Films that contain cadmium compared by electron affinity and band gap

Below you will find 10 films that contain cadmium, each with its electron affinity and band gap. These numbers were calculated, not measured: the method is HSE06@PBE, and the program is GPAW. A different method, PBEsol, was used earlier to relax the crystal structures.

```
crystal,crystal structure,film,electron affinity (eV),band gap (eV)
MgCd2HgSe4(010),Cm,8.6 Å,4.131,2.197
Cd2PI(11-20),P3m1,6.5 Å,3.544,2.284
CdSe(110),zinc blende,10.8 Å,4.193,2.013
MgCd3Se2S2(010),Cm,6.3 Å,3.665,2.769
SrZnCdAs2(11-20),P3m1,6.5 Å,3.268,1.000
CdHgS2(100),Pmn2_1,6.2 Å,4.016,2.533
ZnCdTe2(11-20),R3m,4.4 Å,2.935,2.906
MgCdF4(100),Cmmm,13.9 Å,4.709,5.184
BaCdPF(100),P4/nmm,6.4 Å,2.747,1.403
CdPbO2(010),P2_1/m,6.0 Å,2.792,3.064
```

The electron affinity does not follow the band gap in any clear way for these crystals. Of all the crystals in the table, MgCdF4(100) has the largest electron affinity, 4.709 eV, and BaCdPF(100) has the smallest, 2.747 eV. If you take only the 3 crystals that contain magnesium, their electron affinity averages 4.168 eV, compared with 3.356 eV for the rest.